## Table of densities for crystals that contain gallium

For 12 crystals that contain gallium, the densities given here come from PBE calculations run in VASP. The mean atomic mass needs no calculation of the crystal and is derived from the formula alone.

| crystal | structure | mean atomic mass (u) | density (g/cm³) |
|---|---|---|---|
| Al2Ga6P7N | Pm | 44 | 3.733 |
| Al5GaSbP5 | Cm | 40 | 2.998 |
| GaIn3Se5S | P1 | 84 | 5.595 |
| Ga3InN4 | Pc | 48 | 6.185 |
| Al2GaBr9 | P-3m1 | 70 | 3.463 |
| Ga2CuAgSe4 | I-4 | 78 | 5.376 |
| Sc3Ga2N5 | R-3m | 34 | 5.282 |
| GaInCu2O5 | P6_3/mmc | 44 | 5.978 |
| GaInBi2 | P-4m2 | 151 | 6.792 |
| GaInTeSe | P4/mmm | 98 | 6.109 |
| AlGa2P3 | Imm2 | 43 | 3.439 |
| Al2Ga2Pd7 | P-6m2 | 85 | 8.931 |

The densities span 2.998 g/cm³ (Al5GaSbP5) to 8.931 g/cm³ (Al2Ga2Pd7). As a rule, though not strictly, densities and mean atomic masses rise together in this table. Ga3InN4 and GaIn3Se5S go against this tendency: Ga3InN4 has the higher density (6.185 g/cm³ against 5.595 g/cm³), yet its mean atomic mass is lower (48 u against 84 u). GaIn3Se5S has heavier atoms than Ga3InN4, yet it is less dense. Its volume per atom of 24.96 Å³, against 12.75 Å³ for Ga3InN4, explains this, because density is mean atomic mass divided by volume per atom. Similar densities (6.185 g/cm³ for Ga3InN4, 6.109 g/cm³ for GaInTeSe) come here with clearly different mean atomic masses, 48 u and 98 u.